For 9 crystals of space group R-3m, static permittivity, mean nearest-neighbour distance, effective electron mass and refractive index were computed with PBE, using Quantum ESPRESSO, and are collected below.

| crystal | static relative permittivity | mean nearest-neighbour distance (Å) | electron mass (mₑ) | long-wavelength refractive index |
|---|---|---|---|---|
| Ca2PI | 13.1 | 2.9939 | 0.5 | 2.433 |
| AlCuO2 | 9.6 | 1.8926 | 0.7 | 2.370 |
| Li4SeS | 8.1 | 2.5007 | 0.4 | 2.030 |
| NaInO2 | 11.0 | 2.2913 | 0.3 | 1.998 |
| KLi6BiO6 | 10.9 | 2.0570 | 0.5 | 1.953 |
| NaAgCl2 | 10.5 | 2.8228 | 0.4 | 1.834 |
| MgCN2 | 9.0 | 1.4797 | 0.9 | 1.834 |
| CaCN2 | 8.4 | 1.5459 | 0.6 | 1.829 |
| SrCN2 | 8.1 | 1.5904 | 0.6 | 1.774 |

- Crystals with a larger mean nearest-neighbour distance tend to have a smaller effective electron mass, though not in every case.
- An exception is Ca2PI against NaInO2. Its mean nearest-neighbour distance is larger (2.9939 Å against 2.2913 Å), yet its effective electron mass is larger (0.5 mₑ against 0.3 mₑ).
- Looking down the effective electron mass column, the values run from 0.3 mₑ for NaInO2 to 0.9 mₑ for MgCN2.